The 9 crystals of three elements in the table come with their band gap, effective hole mass and effective electron mass. These are TASK results from GPAW 26.7.0. We did not relax the structures again here. They had already been relaxed with PBE. Mean atomic masses were not calculated. They were taken from the formulas.

```json
[
  {"crystal": "Ga4As3P (I-42m)", "mean atomic mass (u)": 66.8, "band gap (eV)": 1.6, "hole mass (mₑ)": 0.16, "electron mass (mₑ)": 0.08},
  {"crystal": "ZnBeSe2 (I-42d)", "mean atomic mass (u)": 58.1, "band gap (eV)": 4.0, "hole mass (mₑ)": 0.39, "electron mass (mₑ)": 0.23},
  {"crystal": "TiPtSi (half-Heusler)", "mean atomic mass (u)": 90.3, "band gap (eV)": 1.2, "hole mass (mₑ)": 0.71, "electron mass (mₑ)": 0.55},
  {"crystal": "GaAlP2 (P-4m2)", "mean atomic mass (u)": 39.7, "band gap (eV)": 2.4, "hole mass (mₑ)": 0.31, "electron mass (mₑ)": 0.41},
  {"crystal": "GaAlSb2 (P-4m2)", "mean atomic mass (u)": 85.1, "band gap (eV)": 1.1, "hole mass (mₑ)": 0.15, "electron mass (mₑ)": 0.14},
  {"crystal": "ZnSiN2 (R3m)", "mean atomic mass (u)": 30.4, "band gap (eV)": 1.6, "hole mass (mₑ)": 0.87, "electron mass (mₑ)": 0.26},
  {"crystal": "TiSiO4 (Cmmm)", "mean atomic mass (u)": 23.3, "band gap (eV)": 1.9, "hole mass (mₑ)": 1.86, "electron mass (mₑ)": 1.02},
  {"crystal": "Ga4As3P (P3m1)", "mean atomic mass (u)": 66.8, "band gap (eV)": 1.5, "hole mass (mₑ)": 0.19, "electron mass (mₑ)": 0.16},
  {"crystal": "ZnSnO3 (R3c)", "mean atomic mass (u)": 46.4, "band gap (eV)": 2.4, "hole mass (mₑ)": 2.29, "electron mass (mₑ)": 0.25}
]
```

In this table, effective hole mass and effective electron mass tend to rise together. ZnSnO3 breaks the pattern when set beside TiPtSi. Its effective hole mass is larger (2.29 mₑ against 0.71 mₑ). Its effective electron mass, however, is smaller (0.25 mₑ against 0.55 mₑ). Averaged over the 4 crystals that contain gallium, the effective hole mass is 0.20 mₑ. For the rest it is 1.22 mₑ. The effective hole mass ranges from 0.15 mₑ for GaAlSb2 to 2.29 mₑ for ZnSnO3.